Elastic constant C13 and elastic constant C11 across crystals of space group P-6m2

Below you'll find 7 crystals of space group P-6m2 with their elastic constant C13 and elastic constant C11. These are calculated values. The method was PET-OMat-S, run in UPET. The mean atomic mass is not a result of the calculations. It follows from the formula.

```
crystal     C13 (GPa)  mean atomic mass (u)  C11 (GPa)
HfCrN2         192.73                 64.62        428
Al2Ga2Ni7       71.10                 54.93        257
AlAgAu4         83.18                153.79        150
Pd2Pt2SiGe     146.02                117.29        146
La2Co2I         21.49                104.52         94
La2CdP2Te       32.84                 96.63         60
SrCdP           17.33                 77.00         59
```

The elastic constant C13 of HfCrN2 is the highest here, 192.73 GPa. The elastic constant C13 of SrCdP is the lowest, 17.33 GPa. Crystals with a higher elastic constant C13 mostly have a higher elastic constant C11 as well. It is a tendency, not a strict rule. Compare Pd2Pt2SiGe with Al2Ga2Ni7. Pd2Pt2SiGe has the higher elastic constant C13 of the two, 146.02 GPa against 71.10 GPa. Its elastic constant C11 is still lower, 146 GPa against 257 GPa.